# Table: substitution energy and change in volume per atom of gallium-doped crystals

This table holds substitution energy and change in volume per atom of 10 gallium-doped crystals, each computed with r2SCAN using VASP.

```
crystal,crystal structure,defect,substitution energy (eV),change in volume (%)
Si3GeSnC3,P3m1,"Ga-doped, cell of 32 atoms",-0.3,-0.51
Ru4SiGe3,R3,"Ga-doped, cell of 32 atoms",0.5,0.40
Si,R-3,"Ga-doped, cell of 32 atoms",0.6,0.04
Cr2AlC,P6_3/mmc,"Ga-doped, cell of 32 atoms",0.2,-0.04
RuSi,CsCl type,"Ga-doped, cell of 32 atoms",0.1,0.35
ZnHgS2,P3m1,"Ga-doped, cell of 36 atoms",1.3,1.17
MgHg2Te2S,P3m1,"Ga-doped, cell of 24 atoms",1.5,0.33
Mg4SiSnO8,F-43m,"Ga-doped, cell of 28 atoms",4.3,1.65
SrSiO3,cubic perovskite,"Ga-doped, cell of 40 atoms",2.9,2.76
LiInTe2,I-42d,"Ga-doped, cell of 32 atoms",0.2,-1.29
```

Where the change in volume per atom is larger, the substitution energy is higher in most cases. Ga-doped Ru4SiGe3 and Ga-doped MgHg2Te2S run against this: Ga-doped Ru4SiGe3 has the larger change in volume per atom (0.40 % against 0.33 %), yet its substitution energy is lower, 0.5 eV against 1.5 eV. Ga-doped RuSi against Ga-doped Si breaks the tendency too. The change in volume per atom of Ga-doped RuSi is larger (0.35 % vs. 0.04 %), but its substitution energy, 0.1 eV, is lower than the 0.6 eV of Ga-doped Si. Of all entries, Ga-doped Mg4SiSnO8 has the highest substitution energy at 4.3 eV, while Ga-doped Si3GeSnC3 has the lowest at −0.3 eV.

All defects are taken as neutral. Energies refer to exchange of atoms with the pure elements.